Runs in SIESTA with WC gave the density, density of states near the Fermi level, lattice parameter a and formation energy of the 6 crystals of space group Pm-3m that contain nitrogen listed in the table.

```json
[
  {"crystal": "HfIn3N4", "density (g/cm³)": 9.28, "DOS within 0.2 eV of the Fermi level (states/eV per atom)": 0.3, "a (Å)": 4.6974, "formation energy (eV/atom)": -0.422},
  {"crystal": "Zr3HfN4", "density (g/cm³)": 8.94, "DOS within 0.2 eV of the Fermi level (states/eV per atom)": 0.3, "a (Å)": 4.5535, "formation energy (eV/atom)": -2.189},
  {"crystal": "HfTi3N4", "density (g/cm³)": 7.85, "DOS within 0.2 eV of the Fermi level (states/eV per atom)": 0.4, "a (Å)": 4.3080, "formation energy (eV/atom)": -2.170},
  {"crystal": "Ti3NbN4", "density (g/cm³)": 6.22, "DOS within 0.2 eV of the Fermi level (states/eV per atom)": 0.4, "a (Å)": 4.2744, "formation energy (eV/atom)": -1.957},
  {"crystal": "HfNb3N4", "density (g/cm³)": 9.83, "DOS within 0.2 eV of the Fermi level (states/eV per atom)": 0.5, "a (Å)": 4.4256, "formation energy (eV/atom)": -1.589},
  {"crystal": "HfV3N4", "density (g/cm³)": 8.52, "DOS within 0.2 eV of the Fermi level (states/eV per atom)": 0.8, "a (Å)": 4.2260, "formation energy (eV/atom)": -1.537}
]
```

Of the crystals in the table, HfIn3N4 had the largest lattice parameter a (4.6974 Å) and HfV3N4 the smallest lattice parameter a (4.2260 Å). The table showed a tendency for the density of states near the Fermi level to be lower in crystals whose lattice parameter a was larger. One case ran the other way: HfNb3N4, with the larger lattice parameter a (4.4256 Å against 4.2744 Å for Ti3NbN4), had a density of states near the Fermi level of 0.5 states/eV per atom, higher than the 0.4 states/eV per atom of Ti3NbN4.